## Calculated density of states near the Fermi level and density of crystals of space group P-43m

This table contains 7 crystals of space group P-43m. For each, the density of states near the Fermi level and density were calculated with LDA in GPAW 26.7.0.

| crystal | DOS within 0.2 eV of the Fermi level (states/eV per atom) | density (g/cm³) |
|---|---|---|
| Ta4Ge3C | 0.568 | 9.77 |
| Ga4C | 0.310 | 6.25 |
| Ge3Sn5 | 0.057 | 5.79 |
| Cu3PSe4 | 0.293 | 5.68 |
| TaSi3Ge4 | 0.438 | 5.23 |
| Si7C | 0.063 | 2.56 |
| KSc3VP4 | 1.121 | 2.51 |

Ta4Ge3C shows the highest density in the table, 9.77 g/cm³. The lowest density, 2.51 g/cm³, belongs to KSc3VP4. The table shows no clear relation between the density of states near the Fermi level and the density. For the 3 crystals that contain germanium, the mean density is 6.93 g/cm³. The remaining entries average 4.25 g/cm³.